# Computed density and volume per atom of crystals of space group P6_3/mmc

The following density and volume per atom of 10 crystals of space group P6_3/mmc were calculated with MACE 0.3.16 at the MACE-MPA-0 level.

<table>
<tr><th>crystal</th><th>density (g/cm³)</th><th>volume per atom (Å³)</th></tr>
<tr><td>BeReN2</td><td>11.108</td><td>8.343</td></tr>
<tr><td>Pt2B</td><td>16.846</td><td>13.175</td></tr>
<tr><td>AlW2C</td><td>12.755</td><td>13.236</td></tr>
<tr><td>VPtSi</td><td>11.139</td><td>13.621</td></tr>
<tr><td>Nb2CS</td><td>6.867</td><td>13.898</td></tr>
<tr><td>ZrMn2</td><td>7.657</td><td>14.537</td></tr>
<tr><td>Hf2CS</td><td>11.194</td><td>14.873</td></tr>
<tr><td>Mg3Au</td><td>5.485</td><td>20.427</td></tr>
<tr><td>Na2S</td><td>2.068</td><td>20.890</td></tr>
<tr><td>Zr2InSi</td><td>6.019</td><td>22.438</td></tr>
</table>

Among these crystals, the largest volume per atom belongs to Zr2InSi and the smallest volume per atom to BeReN2. In general, the volume per atom is smaller where the density is higher.

Compare AlW2C with BeReN2: the density is 12.755 g/cm³ against 11.108 g/cm³, while the volume per atom is 13.236 Å³ against 8.343 Å³, so the volume per atom of AlW2C is larger despite its higher density. AlW2C packs its atoms less tightly than BeReN2, yet it is denser. The mean atomic mass of 102 u, against 56 u for BeReN2, explains this, because density is mass per atom divided by volume per atom. With densities of 11.108 g/cm³ and 11.194 g/cm³, BeReN2 and Hf2CS are almost alike in density, yet their volumes per atom differ clearly: 8.343 Å³ against 14.873 Å³.